# Calculated mean nearest-neighbour distance and work function for films with (001) faces

The table lists mean nearest-neighbour distance and work function for 14 films with (001) faces. All values were calculated with PBE in VASP 6.6.1.

\begin{tabular}{lrrrr}
\hline
crystal & crystal structure & film & mean nearest-neighbour distance (Å) & work function (eV) \\
\hline
PdSbTe(001) & P2\_13 & 10.0 Å & 2.6847 & 4.5 \\
Al2CoNi(001) & Cmcm & 8.2 Å & 2.4417 & 4.8 \\
HfVGa(001) & – & 7 Å, Ga at the surface & 2.6584 & 3.5 \\
TiPtSi(001) & Pnma & 11.1 Å & 2.4883 & 4.2 \\
Zr3Ta2Si10(001) & – & 9 Å, Ta at the surface & 2.5333 & 4.5 \\
Ca2Sn(001) & Pnma & 9.6 Å & 3.2005 & 3.1 \\
SrSi(001) & Cmcm & 6.1 Å & 2.8179 & 3.0 \\
InHg(001) & – & 8 Å, In at the surface & 3.1818 & 3.5 \\
NiPd2IrGe2(001) & P-4m2 & 19.3 Å & 2.4847 & 4.7 \\
TiCoSi(001) & Pnma & 13.8 Å & 2.3692 & 3.7 \\
CoRu(001) & P2/m & 12.7 Å & 2.5178 & 5.0 \\
AlCu(001) & C2/m & 21.6 Å & 2.5301 & 4.4 \\
NaIn(001) & Fd-3m & 7.4 Å & 3.2255 & 3.1 \\
FeCo2Se4(001) & C2/m & 5.4 Å & 2.2575 & 5.1 \\
\hline
\end{tabular}

The work function ranges from 3.0 eV for SrSi(001) to 5.1 eV for FeCo2Se4(001). Work function and mean nearest-neighbour distance tend to move in opposite directions. Where the work function is larger, the mean nearest-neighbour distance is usually smaller. The tendency does not hold for CoRu(001) and TiCoSi(001). The work function is 5.0 eV for CoRu(001) and 3.7 eV for TiCoSi(001). The mean nearest-neighbour distance is 2.5178 Å for CoRu(001) and 2.3692 Å for TiCoSi(001), so larger for CoRu(001). A further exception is PdSbTe(001) compared with TiPtSi(001). PdSbTe(001) has a larger work function (4.5 eV vs. 4.2 eV), but its mean nearest-neighbour distance is larger (2.6847 Å vs. 2.4883 Å).